Computed values of ionisation energy and band gap for single layers that contain sulfur

For this report I calculated the ionisation energy and band gap of 6 single layers that contain sulfur with revPBE, using GPAW, and the results are collected in the table. The crystal structures used here had already been relaxed with r2SCAN.

```
crystal,ionisation energy (eV),band gap (eV)
ZrSnS4,6.53,0.424
ZrTiSn2S8,6.42,0.279
TiSnS4,6.35,0.191
In3TeSeS,5.69,1.531
Al3TeSeS,5.56,1.858
Ga3TeSeS,5.54,1.832
```

Crystals with a larger band gap mostly have a lower ionisation energy, though this is a tendency and not a strict rule. For ZrSnS4 and TiSnS4, the relation is reversed. The band gap of ZrSnS4 is larger (0.424 eV against 0.191 eV), but its ionisation energy is higher (6.53 eV against 6.35 eV). I split the table into the 3 crystals that contain selenium and the rest. The first group has a mean ionisation energy of 5.60 eV, the second one of 6.43 eV.